The table lists the electron affinity, ionisation energy and band gap of 18 films that contain sulfur. All values were calculated with r2SCAN in VASP. Before these calculations, the structures were relaxed with another method. That method was PBEsol.

| crystal | crystal structure | film | electron affinity (eV) | ionisation energy (eV) | band gap (eV) |
|---|---|---|---|---|---|
| HfSnS4(100) | P2_1 | 18.6 Å | 5.885 | 6.7 | 0.8 |
| Zr3Sn3Te2S10(110) | – | 8 Å, Te at the surface | 5.309 | 5.8 | 0.5 |
| ZrTiS4(010) | P2_1/m | 3.7 Å | 4.946 | 6.6 | 1.7 |
| PdSeS(100) | Pca2_1 | 5.8 Å | 4.668 | 5.5 | 0.9 |
| Hg2SeS(11-20) | P3m1 | 8.5 Å | 4.595 | 5.7 | 1.2 |
| Ir2SbAsS2(001) | P2_1 | 17.7 Å | 4.512 | 5.1 | 0.6 |
| SnS(010) | Pnma | 6.0 Å | 4.257 | 5.0 | 0.8 |
| CdHgTeS(11-20) | P3m1 | 8.7 Å | 3.974 | 5.6 | 1.6 |
| PbS(110) | rock salt | 18.8 Å | 3.967 | 4.3 | 0.3 |
| Sb2TeSeS(010) | P2_1/m | 8.1 Å | 3.749 | 5.2 | 1.4 |
| SnPbSeS(11-20) | P3m1 | 4.1 Å | 3.360 | 5.0 | 1.7 |
| Pb2TeS(11-20) | R-3m | 4.4 Å | 3.194 | 5.0 | 1.8 |
| Na4SnS4(001) | P-42_1c | 3.5 Å | 3.188 | 5.9 | 2.7 |
| Na3PS4(001) | – | 14 Å, S at the surface | 3.150 | 6.0 | 2.9 |
| Mg2Zn2SeS3(11-20) | P3m1 | 9.8 Å | 3.081 | 6.2 | 3.1 |
| BaS2(001) | Cmcm | 15.0 Å | 2.767 | 3.9 | 1.2 |
| MgS(001) | – | 10 Å, Mg at the surface | 2.231 | 5.8 | 3.6 |
| KGdS2(11-20) | R-3m | 4.0 Å | 2.059 | 5.3 | 3.2 |

Where the band gap is larger, the electron affinity is usually smaller. ZrTiS4(010) and PbS(110) form an exception. ZrTiS4(010) has the larger band gap of the two, with 1.7 eV against 0.3 eV. Its electron affinity, however, is larger, with 4.946 eV against 3.967 eV. No crystal in the table has a band gap above that of MgS(001), which is 3.6 eV. None has a band gap below that of PbS(110), which is 0.3 eV.